Results for crystals of space group P4/mmm: minimum direct gap, volume per atom, formation energy and density

For 7 crystals of space group P4/mmm, the minimum direct gap, volume per atom, formation energy and density were calculated with r2SCAN in VASP 6.6.1. The results are given in the following table. Not every crystal considered here is necessarily one that can be made. Calculations of this kind do not decide that, and some of the crystals exist only on paper.

| crystal | minimum direct gap (eV) | volume per atom (Å³) | formation energy (eV/atom) | density (g/cm³) |
|---|---|---|---|---|
| CaMg2AsN | 0.40 | 17.08 | -1.018 | 3.5 |
| CsSnIBrCl | 0.40 | 41.05 | -1.403 | 4.0 |
| SrCaPCl | 0.43 | 27.17 | -1.829 | 3.0 |
| CsKNb2O6 | 1.84 | 13.39 | -2.662 | 5.6 |
| Zr3TiO8 | 1.92 | 10.58 | -3.554 | 5.9 |
| Ba3Ti2SnO9 | 2.39 | 13.24 | -3.129 | 6.4 |
| SrCaO2 | 3.83 | 15.70 | -3.077 | 4.2 |

For Ba3Ti2SnO9 and SrCaO2, the formation energy differs only slightly (-3.129 eV/atom against -3.077 eV/atom), whereas the minimum direct gap differs markedly (2.39 eV against 3.83 eV). The minimum direct gap tends to decrease as the formation energy increases. Crystals whose formation energy is higher mostly show a smaller minimum direct gap. This does not hold for SrCaO2 and Zr3TiO8. The formation energy is -3.077 eV/atom for SrCaO2 and -3.554 eV/atom for Zr3TiO8, whereas the minimum direct gap is 3.83 eV for SrCaO2 and 1.92 eV for Zr3TiO8, so that the minimum direct gap of SrCaO2 is larger. For the 4 crystals in the table that contain oxygen, the mean minimum direct gap amounts to 2.50 eV. The remaining crystals average 0.41 eV.